For 9 crystals of space group Fd-3m I have put together the density and volume per atom below. None of these numbers are measured. They come from PBE calculations run in VASP.

| crystal | density (g/cm³) | volume per atom (Å³) |
|---|---|---|
| NaAlO2 | 2.12 | 16.05 |
| KAlO2 | 2.48 | 16.41 |
| RbAlO2 | 3.59 | 16.70 |
| KTe2O6 | 4.49 | 16.05 |
| CsAlO2 | 4.61 | 17.27 |
| Co3S4 | 5.06 | 14.31 |
| Nb2C | 7.71 | 14.20 |
| TaWC2 | 14.87 | 10.86 |
| NiIr | 15.98 | 13.04 |

Of the crystals in the table, CsAlO2 has the largest volume per atom (17.27 Å³) and TaWC2 the smallest volume per atom (10.86 Å³). As a rough guide, the crystals whose volume per atom is larger are mostly the ones whose density is lower. Compare CsAlO2 with NaAlO2: the volume per atom is 17.27 Å³ for CsAlO2 and 16.05 Å³ for NaAlO2, so CsAlO2 has the larger volume per atom. Even so, its density of 4.61 g/cm³ is higher than the 2.12 g/cm³ of NaAlO2. It may look odd that CsAlO2 is denser than NaAlO2 when its volume per atom is larger. The explanation is that its atoms are heavier on average, 48 u against 20 u. Density is mean atomic mass over volume per atom, so the heavier atoms more than make up for the extra room. Keep in mind that PBE tends to overestimate volumes a little, which makes the densities slightly too low.